**Calculated mean nearest-neighbour distance and band gap of single layers**

For a first look at single layers, the table shows the mean nearest-neighbour distance and band gap of 10 of them, as calculated with PBEsol in VASP 6.6.1.

```
crystal     mean nearest-neighbour distance (Å)  band gap (eV)
Zr2TiWSe8                                  2.57            0.0
Sc2SnTe4                                   2.93            0.5
TiSn2Se6                                   2.62            0.0
Zr3ClF5                                    2.27            1.4
ZrHfSnSeS5                                 2.53            0.7
NbSbTe4                                    2.86            0.0
AlInS2                                     2.42            1.9
CeTeO                                      2.58            0.0
Zr2BrN2Cl                                  2.35            1.8
Pt4Te4Se3S                                 2.54            1.0
```

The 3 crystals that contain sulfur have a mean band gap of 1.2 eV. For the others, the mean is 0.5 eV. As a general tendency, the mean nearest-neighbour distance is smaller where the band gap is larger. Here is one case that does not fit: the band gap is 0.5 eV for Sc2SnTe4 and 0.0 eV for Zr2TiWSe8, while the mean nearest-neighbour distance is 2.93 Å for Sc2SnTe4 and 2.57 Å for Zr2TiWSe8, so Sc2SnTe4 has the larger mean nearest-neighbour distance of the two. AlInS2 and Zr3ClF5 are another exception: AlInS2 has the larger band gap (1.9 eV against 1.4 eV), yet its mean nearest-neighbour distance is larger than that of Zr3ClF5 (2.42 Å against 2.27 Å).